Computed distance to the site's neighbours and density of states near the Fermi level for point defects in crystals that contain hafnium

Here are 18 point defects in crystals that contain hafnium. We calculated their distance to the site's neighbours and density of states near the Fermi level with PBEsol, using VASP.

| crystal | crystal structure | defect | mean distance to neighbours (Å) | DOS within 0.4 eV of the Fermi level (states/eV per atom) |
|---|---|---|---|---|
| Hf3NbN4 | C2/m | 8.33% Na | 2.2986 | 0.29 |
| ZrHfCN | R3m | 14.3% O | 2.3481 | 0.24 |
| ZrHf5N6 | P2/m | Cl-doped, cell of 24 atoms | 2.4805 | 0.31 |
| HfTi5N6 | P2/m | 10% Pb | 2.3542 | 0.39 |
| Hf6Ni16Ge7 | Fm-3m | In-doped, cell of 29 atoms | 2.4742 | 0.62 |
| SrHfZn4Sb4 | P2/m | 25% In | 3.0212 | 0.39 |
| HfCo2 | cubic Laves | Fe-doped, cell of 24 atoms | 2.3778 | 1.26 |
| HfWO4 | Cmmm | Si-doped, cell of 24 atoms | 1.8220 | 0.50 |
| Hf3Nb2Al3 | P6_3/mcm | 12.5% Sc | 2.7970 | 0.78 |
| ZrHf2TiN4 | P2/m | 25% O | 2.3176 | 0.35 |
| HfNb3C4 | R-3m | Mo-doped, cell of 32 atoms | 2.2201 | 0.32 |
| HfNbC2 | P4/mmm | Zr-doped, cell of 32 atoms | 2.2761 | 0.28 |
| Hf2Mo2C3 | R3m | W-doped, cell of 28 atoms | 2.1147 | 0.43 |
| ZrHf2Ta3N6 | P3m1 | S-doped, cell of 48 atoms | 2.3660 | 0.30 |
| HfH2 | I4/mmm | Sn-doped, cell of 48 atoms | 2.3530 | 0.24 |
| Hf2SiAs3 | P-4m2 | 12.5% Zr | 2.7904 | 0.29 |
| Hf2CN | R-3m | 7.14% Ti | 2.2419 | 0.23 |
| Hf6CN3 | Pm | 16.7% Zr | 2.2753 | 0.48 |

The distance to the site's neighbours doesn't tell you much about the density of states near the Fermi level here. They aren't related in any clear way. The distance to the site's neighbours of ZrHfCN with 14.3% O is 2.3481 Å. For Fe-doped HfCo2 it's 2.3778 Å. Almost the same. But the density of states near the Fermi level is 0.24 states/eV per atom for one and 1.26 states/eV per atom for the other.